## On the gap between filled and empty levels and maximum atomic spin moment of point defects in crystals that contain scandium

The following table lists 12 point defects in crystals that contain scandium together with their gap between filled and empty levels and maximum atomic spin moment, values that were obtained from PBEsol calculations carried out in CP2K. The geometries were not relaxed anew here, but taken from an earlier relaxation with r2SCAN.

```
crystal      crystal structure                             defect  gap between filled and empty levels (eV)  max. spin moment of an atom (μB)
NaScSe2O6                 Pnma         Hf-doped, cell of 40 atoms                                     0.192                              0.52
LuScB2O6                   R-3       Lu vacancy, cell of 39 atoms                                     0.000                              0.35
ScAl2N3                 P6_3mc  Sc interstitial, cell of 49 atoms                                     0.024                              0.51
BaSc2Se4O12                P-1  Sc interstitial, cell of 39 atoms                                     0.243                              0.50
ScTaO4                    P2/c                             25% Hf                                     0.000                              0.15
ScGaSiGeO7                  P1          B-doped, cell of 44 atoms                                     0.401                              0.56
Sc3GaO6                    R-3         Pb-doped, cell of 40 atoms                                     0.266                              0.49
ScNbO4                    P2/c         Sn-doped, cell of 48 atoms                                     0.000                              0.23
YScInN3                     Cm          C-doped, cell of 24 atoms                                     0.000                              0.40
YScO3                   P2_1/m        Y vacancy, cell of 29 atoms                                     0.396                              0.44
ScN                zinc blende         Pb-doped, cell of 32 atoms                                     0.110                              0.21
LuScTa2O8                   P2         Mo-doped, cell of 24 atoms                                     0.274                              0.91
```

Of all the crystals listed, Mo-doped LuScTa2O8 shows the largest maximum atomic spin moment (0.91 μB), while the smallest maximum atomic spin moment belongs to ScTaO4 with 25% Hf (0.15 μB). On the whole, crystals with a larger gap between filled and empty levels also tend to have a larger maximum atomic spin moment, although the tendency is not without exceptions. The Y vacancy in YScO3 runs against this tendency: its gap between filled and empty levels of 0.396 eV is larger than that of Hf-doped NaScSe2O6 (0.192 eV), yet its maximum atomic spin moment, 0.44 μB, is smaller than the 0.52 μB found for Hf-doped NaScSe2O6.